**How single layers differ in mean nearest-neighbour distance and ionisation energy**

Calculations with PBEsol in GPAW give the mean nearest-neighbour distance and ionisation energy of 12 single layers, collected in the table below.

```
crystal      mean nearest-neighbour distance (Å)  ionisation energy (eV)
GeBi2Te2Se2                                 2.89                    5.00
MnBiSbSe4                                   2.74                    4.85
GaIn5Te5Se                                  2.72                    5.50
MnBi2S4                                     2.65                    5.46
NiRuI6                                      2.62                    5.23
Zr2HfSeS5                                   2.55                    6.18
PtSnSeS3                                    2.44                    5.76
Cu2WS4                                      2.25                    5.69
Sb2AsPS8                                    2.17                    5.59
ZnCdF4                                      2.08                    8.78
VPC2                                        1.87                    6.31
MoO3                                        1.75                    8.53
```

Where the ionisation energy is higher, the mean nearest-neighbour distance is mostly smaller. The tendency has exceptions, among them Zr2HfSeS5 and Sb2AsPS8. Although the ionisation energy of Zr2HfSeS5 is higher, at 6.18 eV against 5.59 eV, its mean nearest-neighbour distance is larger: 2.55 Å against 2.17 Å. GeBi2Te2Se2 tops the list for mean nearest-neighbour distance with 2.89 Å, while MoO3 comes last with 1.75 Å.